Calculations with r2SCAN in the unnamed code give the electron affinity, minimum direct gap and ionisation energy of the 13 films with (11-20) faces listed in the table below.

| crystal | crystal structure | film | electron affinity (eV) | minimum direct gap (eV) | ionisation energy (eV) |
|---|---|---|---|---|---|
| NaNbO3(11-20) | R3c | 5.5 Å | 2.3 | 3.9 | 6.07 |
| ZnS(11-20) | wurtzite | 7.7 Å | 3.2 | 3.3 | 6.47 |
| MgAlInO4(11-20) | R3m | 6.6 Å | 3.6 | 2.5 | 6.06 |
| ZnAlInO4(11-20) | R3m | 8.2 Å | 4.0 | 2.3 | 6.23 |
| ZnCdSe2(11-20) | R3m | 8.3 Å | 4.0 | 2.0 | 6.01 |
| Al6GaIn2N9(11-20) | – | 10 Å, Ga at the surface | 3.8 | 1.8 | 5.64 |
| Ga4BSb2As3(11-20) | R3m | 4.0 Å | 3.8 | 1.8 | 5.30 |
| RbGaSbH(11-20) | P3m1 | 4.4 Å | 2.6 | 1.5 | 4.07 |
| BaAgP(11-20) | P6_3/mmc | 4.4 Å | 2.2 | 1.0 | 3.18 |
| K4ZnP2(11-20) | R-3m | 5.7 Å | 1.2 | 0.8 | 1.96 |
| AlGa2In2Sb5(11-20) | R3m | 6.8 Å | 4.5 | 0.7 | 4.89 |
| Al8SiSnC4(11-20) | – | 7 Å, Sn at the surface | 4.0 | 0.5 | 4.26 |
| ZnMoN2(11-20) | P6_3/mmc | 5.8 Å | 3.8 | 0.3 | 4.03 |

Of all the crystals in the table, ZnS(11-20) has the highest ionisation energy, 6.47 eV, and K4ZnP2(11-20) the lowest, 1.96 eV. A larger minimum direct gap mostly goes together with a higher ionisation energy in this table, although some crystals depart from this.

The tendency does not hold for BaAgP(11-20) and Al8SiSnC4(11-20). Here the crystal with the larger minimum direct gap, BaAgP(11-20) (1.0 eV against 0.5 eV), has the lower ionisation energy: 3.18 eV against 4.26 eV. Taking the 3 crystals that contain oxygen on their own, we find a mean ionisation energy of 6.12 eV. For the remaining crystals the mean is 4.58 eV.